**Table of change in volume per atom, distance to the site's neighbours and maximum atomic spin moment for point defects in crystals that contain oxygen**

This table gives calculated change in volume per atom, distance to the site's neighbours and maximum atomic spin moment for 16 point defects in crystals that contain oxygen. The calculations used PBEsol and were run in VASP 6.6.1.

```
crystal,crystal structure,defect,change in volume (%),mean distance to neighbours (Å),max. spin moment of an atom (μB)
TiVO4,Cmmm,25% Cl,18.730,2.4414,1.6
GeO2,P4_2/mnm,"P-doped, cell of 24 atoms",7.856,2.1831,0.4
Mg2CdO3,C2/m,5.56% P,4.992,2.4207,0.2
Ti3SiO8,P-4m2,"As-doped, cell of 24 atoms",4.033,2.3882,0.3
Y3TiO6,P-62m,5.56% P,3.429,2.2860,0.4
SiO2,P3_121,"Ga-doped, cell of 27 atoms",3.175,1.8124,0.1
TiMnO3,R3c,"Bi-doped, cell of 40 atoms",3.104,2.3018,4.2
Al2O3,R-3,6.25% Ge,2.396,2.0482,0.4
NbSi2BiO8,I-4m2,"F-doped, cell of 36 atoms",1.792,1.6740,0.3
Sc3InO6,R3,"Hg-doped, cell of 40 atoms",0.811,2.3111,0.1
NiAs2O4,P4_2/mbc,"Zn-doped, cell of 28 atoms",0.745,1.8513,1.5
NaRhO2,R-3m,"Pt-doped, +0.75% biaxial strain in the (0001) plane, cell of 28 atoms",0.644,2.1180,0.4
MgCd3O4,Amm2,"Ag-doped, cell of 32 atoms",0.602,2.2202,0.3
MnAg2SiO4,P-3m1,"12.5% Pb, +3% biaxial strain in the (0001) plane",-0.979,2.8572,2.6
HfO2,Pca2_1,"Cu-doped, cell of 24 atoms",-1.221,2.1453,0.3
Mg3MnO4,Pm-3m,"Cu-doped, cell of 32 atoms",-1.378,2.1881,4.2
```

Of the crystals listed, TiVO4 with 25% Cl has the largest change in volume per atom, at 18.730 %, and Cu-doped Mg3MnO4 has the smallest, at -1.378 %. For the crystals listed, the distance to the site's neighbours varies without any clear dependence on the change in volume per atom.